Maximum atomic spin moment and degree of spin polarisation near the Fermi level of crystals of four elements

Here we look at 11 crystals of four elements. Their maximum atomic spin moment and degree of spin polarisation near the Fermi level, given in the table, come from calculations with PBEsol carried out in GPAW 26.7.0. Before these calculations, the structures were relaxed with PBE, a different method. Only the mean atomic mass does not stem from the calculations, since the formula already determines it.

| crystal | structure | max. spin moment of an atom (μB) | degree of spin polarisation (%) | mean atomic mass (u) |
|---|---|---|---|---|
| CrFeNiPt | P4mm | 2.729 | 14.65 | 90.40 |
| FeRe2SnC | P4/mmm | 1.214 | 40.54 | 111.80 |
| Al5CoNi3Ru | Amm2 | 0.495 | 2.70 | 47.10 |
| MnFeCo3Pt3 | P4mm | 3.345 | 36.66 | 109.10 |
| La2AlRuO6 | R-3 | 0.626 | 81.56 | 50.19 |
| FeNi4Pd2Pt | P4mm | 2.970 | 59.83 | 87.32 |
| CoNi2TeO6 | R3 | 2.487 | 98.59 | 39.99 |
| MnZnPI | P3m1 | 4.086 | 31.38 | 69.55 |
| CoNiPdPt | P4mm | 1.960 | 63.69 | 104.78 |
| CrAgWS4 | P2/m | 2.077 | 24.55 | 67.42 |
| Fe3GeS4O | P-6m2 | 3.140 | 48.18 | 42.71 |

Sorting the crystals by degree of spin polarisation near the Fermi level leaves the mean atomic mass scattered, so within this table the two are not clearly related. Among the crystals, 3 contain oxygen. Their mean degree of spin polarisation near the Fermi level is 76.11 %, against 34.25 % for the others. Of all the crystals in the table, CoNi2TeO6 has the highest degree of spin polarisation near the Fermi level, 98.59 %, and Al5CoNi3Ru the lowest, 2.70 %.